Calculated density of states near the Fermi level and Fermi velocity of crystals of four elements

We calculated the density of states near the Fermi level and Fermi velocity of 15 crystals of four elements. The method was PBEsol. The calculations ran in FLEUR. Note the difference between the columns. The mean atomic mass follows from the formula, not from the calculations.

\begin{tabular}{lrrr}
\hline
crystal & mean atomic mass (u) & DOS within 0.2 eV of the Fermi level (states/eV per atom) & mean Fermi velocity (×10⁵ m/s) \\
\hline
LiPtRhBi (F-43m) & 128.5 & 0.881 & 2.84 \\
ErYGaCd (F-43m) & 109.6 & 4.683 & 0.62 \\
ZrHfAlPd (F-43m) & 100.8 & 1.548 & 2.29 \\
CuRhSbAs (P3m1) & 90.8 & 0.607 & 5.59 \\
CoPtSiGe (P4mm) & 88.7 & 0.664 & 2.90 \\
TiGaAgRu (I-4m2) & 81.6 & 0.610 & 3.74 \\
GaBSbAs (P3m1) & 69.3 & 0.377 & 8.86 \\
MnFeNiPd (P3m1) & 69.0 & 1.258 & 2.71 \\
HfVSiC (R3m) & 67.4 & 0.809 & 2.54 \\
AlGaNiPd (P4mm) & 65.5 & 0.367 & 7.97 \\
TaVCN (R3m) & 64.5 & 0.419 & 4.72 \\
LiMgAgSn (F-43m) & 64.5 & 0.190 & 8.91 \\
HfTiCN (R3m) & 63.1 & 0.296 & 6.71 \\
AlCoCuRu (P4mm) & 62.6 & 1.204 & 2.55 \\
YZrHCl (R3m) & 54.1 & 1.099 & 1.53 \\
\hline
\end{tabular}

- Compare the density of states near the Fermi level with the Fermi velocity. Where the density of states near the Fermi level is higher, the Fermi velocity tends to be lower.
- An exception is GaBSbAs. Its density of states near the Fermi level of 0.377 states/eV per atom is higher than the 0.296 states/eV per atom of HfTiCN. Its Fermi velocity of 8.86 ×10⁵ m/s is higher than the 6.71 ×10⁵ m/s of HfTiCN.
- Compare MnFeNiPd with HfVSiC. The density of states near the Fermi level is 1.258 states/eV per atom for MnFeNiPd and 0.809 states/eV per atom for HfVSiC. MnFeNiPd thus has the higher density of states near the Fermi level. Its Fermi velocity is nevertheless higher, with 2.71 ×10⁵ m/s versus 2.54 ×10⁵ m/s. This is another exception.
- LiMgAgSn has the highest Fermi velocity, with 8.91 ×10⁵ m/s. ErYGaCd has the lowest, with 0.62 ×10⁵ m/s.